Here we have 9 point defects in crystals that contain mercury. Their defect formation energy and outward shift of the neighbours were computed with MACE-MPA-0, using MACE.

```
crystal        crystal structure                                               defect  defect formation energy (eV)  mean outward shift of neighbours (Å)
Cd4HgTe4Se                  Imm2          Te vacancy (next to 4 Cd), cell of 29 atoms                         2.495                                 -0.38
Zn2Hg2SeS3                  P3m1  S vacancy (next to 1 Hg and 3 Zn), cell of 31 atoms                         2.014                                 -0.08
ZnHg2Te3                      C2    Zn-on-Te antisite (2-fold site), cell of 24 atoms                         1.062                                 -0.05
FeHgPt2                   P4/mmm                         Pt vacancy, cell of 31 atoms                         1.300                                 -0.04
ZnCdHgS3                    P3m1                         Zn vacancy, cell of 23 atoms                         3.067                                  0.01
TaHgO3          cubic perovskite                         Ta vacancy, cell of 39 atoms                         8.263                                  0.08
Zn3Hg3Te2Se3S               P31m                  Hg-on-Zn antisite, cell of 36 atoms                         0.903                                  0.17
Mg4ZnHgSe2S4                  Cm           Mg vacancy (site 3 of 4), cell of 23 atoms                         4.337                                  0.28
CdHgAsI                      R3m                          I vacancy, cell of 27 atoms                         1.826                                  0.29
```

In this table, the defect formation energy and the outward shift of the neighbours show no clear relation to each other. Looking at the outward shift of the neighbours, the I vacancy in CdHgAsI sits at the top with 0.29 Å, while the Te vacancy in Cd4HgTe4Se is at the bottom with -0.38 Å. Defect energies here are for neutral defects, with atoms taken from or given to the pure elements.